Calculated values of band gaps are reported here for 8 crystals of space group Cmm2 that contain indium. They were obtained with GPAW 26.7.0 at the PBEsol level. We note that the mean atomic mass follows from the composition and was not computed.

```
crystal,mean atomic mass (u),band gap (eV)
Sc5Al2InN8,31.60,0.9
Sc5In3N8,42.58,1.4
AlIn3As2P2,72.90,0.6
ZnIn2Se2S2,73.87,1.0
Al2In2Sb3As,90.48,0.3
LaGa4In2,92.49,0.0
AlIn3Sb2As2,95.60,0.0
Al2In2Bi2AsP,100.93,0.0
```

As a rule, though not in every case, the band gap is smaller for crystals whose mean atomic mass is higher. Sc5In3N8 and Sc5Al2InN8 provide a counterexample. The mean atomic mass of Sc5In3N8 is higher (42.58 u against 31.60 u), but the band gap of Sc5In3N8 is larger (1.4 eV against 0.9 eV). Averaged over the 4 crystals that contain arsenic, the band gap is 0.2 eV. For the other crystals the average is 0.8 eV.